The following table gives change in volume per atom and density of states near the Fermi level for 14 point defects in crystals that contain nitrogen. Each value is a calculated one. The method is PBE, and the program is Quantum ESPRESSO.

```json
[
  {"crystal": "Hf4CN", "crystal structure": "Cmmm", "defect": "25% V", "change in volume (%)": -8.3, "DOS within 0.4 eV of the Fermi level (states/eV per atom)": 0.567},
  {"crystal": "HfN", "crystal structure": "rock salt", "defect": "25% W", "change in volume (%)": -3.1, "DOS within 0.4 eV of the Fermi level (states/eV per atom)": 0.386},
  {"crystal": "TaNb3N4", "crystal structure": "P-6m2", "defect": "Mo-doped, cell of 32 atoms", "change in volume (%)": -0.5, "DOS within 0.4 eV of the Fermi level (states/eV per atom)": 0.102},
  {"crystal": "Zr2AlN", "crystal structure": "P6_3/mmc", "defect": "O-doped, cell of 32 atoms", "change in volume (%)": -0.2, "DOS within 0.4 eV of the Fermi level (states/eV per atom)": 0.396},
  {"crystal": "Al2PN", "crystal structure": "R-3m", "defect": "S-doped, cell of 28 atoms", "change in volume (%)": 0.6, "DOS within 0.4 eV of the Fermi level (states/eV per atom)": 0.197},
  {"crystal": "Ti4CN3", "crystal structure": "R-3m", "defect": "16.7% O", "change in volume (%)": 0.6, "DOS within 0.4 eV of the Fermi level (states/eV per atom)": 0.435},
  {"crystal": "Ti2CN", "crystal structure": "I4_1/amd", "defect": "12.5% B", "change in volume (%)": 0.6, "DOS within 0.4 eV of the Fermi level (states/eV per atom)": 0.300},
  {"crystal": "Ta2Nb3N5", "crystal structure": "P-6m2", "defect": "20% O", "change in volume (%)": 0.9, "DOS within 0.4 eV of the Fermi level (states/eV per atom)": 0.280},
  {"crystal": "ZrHf3N4", "crystal structure": "Pm-3m", "defect": "Sn-doped, cell of 32 atoms", "change in volume (%)": 1.3, "DOS within 0.4 eV of the Fermi level (states/eV per atom)": 0.315},
  {"crystal": "Hf3Ti2N5", "crystal structure": "R-3m", "defect": "20% C", "change in volume (%)": 1.5, "DOS within 0.4 eV of the Fermi level (states/eV per atom)": 0.362},
  {"crystal": "NbVCN", "crystal structure": "P3m1", "defect": "11.1% Pb", "change in volume (%)": 2.6, "DOS within 0.4 eV of the Fermi level (states/eV per atom)": 0.483},
  {"crystal": "ScN", "crystal structure": "rock salt", "defect": "25% C", "change in volume (%)": 2.8, "DOS within 0.4 eV of the Fermi level (states/eV per atom)": 0.253},
  {"crystal": "WMoN2", "crystal structure": "P3m1", "defect": "25% S, −1.6% biaxial strain in the (0001) plane", "change in volume (%)": 8.0, "DOS within 0.4 eV of the Fermi level (states/eV per atom)": 0.532},
  {"crystal": "TiN", "crystal structure": "rock salt", "defect": "25% S", "change in volume (%)": 15.0, "DOS within 0.4 eV of the Fermi level (states/eV per atom)": 0.585}
]
```

- The smallest change in volume per atom belongs to Hf4CN with 25% V (-8.3 %). The largest belongs to TiN with 25% S (15.0 %).
- In this set, the density of states near the Fermi level does not follow the change in volume per atom in any clear way.
- We can split the table in two. The 4 crystals that contain hafnium average -2.2 % in change in volume per atom. The others average 3.0 %.